Calculated surface energy and mean nearest-neighbour distance of films that contain silicon

The table below lists the surface energy and mean nearest-neighbour distance of 11 films that contain silicon. All values were calculated with PET-OMAD-S in UPET 0.3.1.

| crystal | crystal structure | film | surface energy (J/m²) | mean nearest-neighbour distance (Å) |
|---|---|---|---|---|
| BaSi2(11-20) | P6/mmm | 6.1 Å | 0.52 | 2.731 |
| Si2GeC(11-20) | R3m | 6.9 Å | 0.74 | 2.002 |
| Si3C(11-20) | P3m1 | 5.1 Å | 1.01 | 1.973 |
| HfSiO4(010) | Cmmm | 9.8 Å | 1.55 | 1.851 |
| ZrSi2(001) | Fddd | 6.7 Å | 1.75 | 2.563 |
| HfSi(11-20) | NiAs type | 7.5 Å | 1.76 | 2.621 |
| TiSi2(001) | Cmcm | 8.9 Å | 1.85 | 2.463 |
| WMoSi3Ge(010) | Amm2 | 9.1 Å | 2.04 | 2.544 |
| Hf2Si(101) | I4/mcm | 4.0 Å | 2.17 | 2.652 |
| W2MoSi6(001) | Fmmm | 6.8 Å | 2.32 | 2.541 |
| TiTa2Si6(001) | C222 | 6.6 Å | 2.36 | 2.547 |

Ordering the crystals by surface energy did not bring their mean nearest-neighbour distance into any evident pattern. The surface energy ranged from 0.52 J/m² for BaSi2(11-20) to 2.36 J/m² for TiTa2Si6(001).